# Crystals that contain magnesium: calculated band gaps

For 12 crystals that contain magnesium, the band gaps were calculated with G0W0@PBE in ABINIT. The results are given in the following table. All crystal structures had been relaxed with PBEsol before the present calculations were made. The values of mean atomic mass were taken from the formulas and are not outputs of the calculations.

| crystal | structure | mean atomic mass (u) | band gap (eV) |
|---|---|---|---|
| MgO | rock salt | 20.15 | 7.158 |
| MgF2 | fluorite | 20.77 | 10.292 |
| Mg2ZnO3 | P-3m1 | 27.00 | 5.055 |
| MgS | zinc blende | 28.18 | 5.127 |
| MgS | NiAs type | 28.18 | 4.887 |
| MgS | wurtzite | 28.18 | 5.131 |
| SrMg2N2 | P4mm | 32.85 | 1.890 |
| Mg2Ge | antifluorite | 40.41 | 0.577 |
| Mg3Te2Se | P3m1 | 67.85 | 3.088 |
| MgPbSeS | P3m1 | 85.63 | 1.924 |
| MgCd2Te2Se | P3m1 | 97.22 | 1.629 |
| MgPbTeSe | Pmm2 | 109.52 | 0.423 |

The largest band gap in the table belongs to MgF2 (10.292 eV). The smallest belongs to MgPbTeSe (0.423 eV). The band gap tends to decrease as the mean atomic mass increases. Crystals whose mean atomic mass is higher mostly show a smaller band gap. One exception is MgS (wurtzite), compared with Mg2ZnO3. Although the mean atomic mass of MgS (wurtzite) is higher (28.18 u against 27.00 u), its band gap (5.131 eV) is larger than that of Mg2ZnO3 (5.055 eV). Separating the 4 crystals that contain selenium from the rest gives mean band gaps of 1.766 eV and 5.015 eV, respectively.